The table collects the calculated minimum direct gaps of 10 crystals of space group Pmm2 that contain nitrogen, obtained with LDA as implemented in CP2K 2026.2. The calculations were carried out on structures that had already been relaxed with rev-vdW-DF2. Unlike the other quantities, the mean atomic mass was not calculated but derived from the formula.

| crystal | mean atomic mass (u) | minimum direct gap (eV) |
|---|---|---|
| AlBN2 | 16.45 | 2.86 |
| AlB3N4 | 14.43 | 2.73 |
| Al2GaBN4 | 23.82 | 2.21 |
| SiH5CBrN2Cl2 | 18.66 | 1.13 |
| ScBN2 | 20.95 | 0.68 |
| Sc3B5N8 | 18.81 | 0.43 |
| Y2GaBN4 | 39.30 | 0.38 |
| In3B5N8 | 31.91 | 0.38 |
| InBN2 | 38.41 | 0.26 |
| GaIn2BN4 | 45.78 | 0.16 |

Values of the minimum direct gap range from 0.16 eV for GaIn2BN4 to 2.86 eV for AlBN2. Across the table, a higher mean atomic mass mostly coincides with a smaller minimum direct gap. The tendency does not hold for Al2GaBN4 and Sc3B5N8. With a mean atomic mass of 23.82 u, Al2GaBN4 exceeds Sc3B5N8 (18.81 u), but its minimum direct gap, 2.21 eV, is larger than that of Sc3B5N8, 0.43 eV. A mean minimum direct gap of 2.60 eV is obtained for the 3 crystals that contain aluminium, and one of 0.49 eV for the rest.

It should be kept in mind that such calculations do not establish whether each of these crystals can be synthesized. Some are known only as computed structures.